The table lists the density and mean nearest-neighbour distance of 10 crystals of space group Pm-3n, calculated with LDA in SIESTA.

| crystal | density (g/cm³) | mean nearest-neighbour distance (Å) |
|---|---|---|
| Zr3Tl | 9.316 | 2.854 |
| Zr3Sn | 7.699 | 2.847 |
| Nb3Sb | 9.351 | 2.687 |
| Nb3Al | 7.594 | 2.632 |
| Nb3Ga | 8.767 | 2.621 |
| Mo3Sn | 10.510 | 2.597 |
| Re3Sn | 17.878 | 2.579 |
| Ti3Ir | 9.426 | 2.527 |
| V3Ge | 7.333 | 2.406 |
| MgO | 2.344 | 1.964 |

The largest mean nearest-neighbour distance here belongs to Zr3Tl (2.854 Å), and the smallest to MgO (1.964 Å). No clear trend links the density to the mean nearest-neighbour distance among these crystals.

The densities are probably slightly high, since LDA usually gives volumes a little smaller than measured.